We calculated minimum direct gap and density for 13 crystals that contain hafnium with rSCAN in VASP, and the results are collected in the table below.

\begin{tabular}{lrrr}
\hline
crystal & structure & minimum direct gap (eV) & density (g/cm³) \\
\hline
Hf2SnO6 & C2 & 4.3 & 4.585 \\
HfSi3Ge2N8 & C2 & 2.5 & 5.657 \\
HfSi3O8 & Cmmm & 4.0 & 6.088 \\
Ba3Zr2HfO9 & P-3m1 & 4.1 & 6.917 \\
Ba2SrHf3O9 & P4/mmm & 4.5 & 8.130 \\
HfSnO4 & Cmmm & 3.0 & 8.180 \\
Hf3Ti2O10 & I4/mmm & 1.8 & 8.703 \\
HfTiPb2O6 & Pmm2 & 2.6 & 9.154 \\
HfO2 & rutile & 4.5 & 9.438 \\
ZrHf2Pb3O9 & P4/mmm & 2.9 & 9.608 \\
Hf2SnO6 & Immm & 2.6 & 9.859 \\
HfO2 & P4\_2/nmc & 5.4 & 10.698 \\
HfPtGe & half-Heusler & 1.6 & 12.876 \\
\hline
\end{tabular}

HfPtGe comes out on top for density with 12.876 g/cm³, while Hf2SnO6 (C2) sits at the bottom with 4.585 g/cm³. Knowing the minimum direct gap of a crystal here tells you little about its density. As usual with this kind of calculation, it is not clear that every crystal here can be made. Some exist only on paper.